For each of 6 crystals of three elements, the table shows the effective hole mass, refractive index and bulk modulus. These figures were computed with PBEsol, using the unnamed plane-wave code.

| crystal | structure | hole mass (mₑ) | long-wavelength refractive index | bulk modulus (GPa) |
|---|---|---|---|---|
| Lu2Zr2O7 | Fd-3m | 1.22 | 2.2 | 178.6 |
| TaAgO3 | R-3c | 1.76 | 2.6 | 197.4 |
| Sc5AlN6 | P-6m2 | 0.36 | 2.7 | 174.2 |
| LiTaO2 | P6_3/mmc | 0.65 | 2.8 | 171.2 |
| AlInS3 | R3c | 0.65 | 2.9 | 88.2 |
| Ga5AsP4 | Imm2 | 0.21 | 3.3 | 81.6 |

Crystals with a higher bulk modulus tend to have a lower refractive index. Not every crystal fits. TaAgO3 has the higher bulk modulus (197.4 GPa, against 178.6 GPa for Lu2Zr2O7) but the higher refractive index (2.6, against 2.2). The 3 crystals that contain oxygen have a mean bulk modulus of 182.4 GPa. For the others, the mean is 114.7 GPa.